A table of lattice parameter c, longitudinal speed of sound and Poisson's ratio for crystals of space group I4/mmm

This table brings together 8 crystals of space group I4/mmm and their lattice parameter c, longitudinal speed of sound and Poisson's ratio. The numbers come from PET-MAD-S 1.6+D3(BJ) calculations run in UPET 0.3.1. The mean atomic mass is included for reference and follows from the formula alone.

```json
[
  {"crystal": "Cs5Ca2As3", "c (Å)": 26.003, "longitudinal speed of sound (km/s)": 3.1, "mean atomic mass (u)": 96.95, "Poisson's ratio": 0.25},
  {"crystal": "Cs4RbCa2As3", "c (Å)": 26.027, "longitudinal speed of sound (km/s)": 3.1, "mean atomic mass (u)": 92.20, "Poisson's ratio": 0.25},
  {"crystal": "CsRb4Ca2As3", "c (Å)": 24.883, "longitudinal speed of sound (km/s)": 3.4, "mean atomic mass (u)": 77.97, "Poisson's ratio": 0.24},
  {"crystal": "Ca4CI4", "c (Å)": 18.311, "longitudinal speed of sound (km/s)": 4.0, "mean atomic mass (u)": 75.55, "Poisson's ratio": 0.26},
  {"crystal": "Ca4CBr4", "c (Å)": 16.697, "longitudinal speed of sound (km/s)": 4.7, "mean atomic mass (u)": 54.66, "Poisson's ratio": 0.26},
  {"crystal": "YSc4N5", "c (Å)": 22.733, "longitudinal speed of sound (km/s)": 9.1, "mean atomic mass (u)": 33.88, "Poisson's ratio": 0.17},
  {"crystal": "Sc4GaN5", "c (Å)": 22.013, "longitudinal speed of sound (km/s)": 9.3, "mean atomic mass (u)": 31.96, "Poisson's ratio": 0.19},
  {"crystal": "Sc4AlN5", "c (Å)": 21.822, "longitudinal speed of sound (km/s)": 10.2, "mean atomic mass (u)": 27.68, "Poisson's ratio": 0.17}
]
```

The mean atomic mass and the longitudinal speed of sound mostly pull in opposite directions here: a higher mean atomic mass usually comes with a lower longitudinal speed of sound. On average, the longitudinal speed of sound is 3.7 km/s for the 5 crystals that contain calcium and 9.5 km/s for the rest.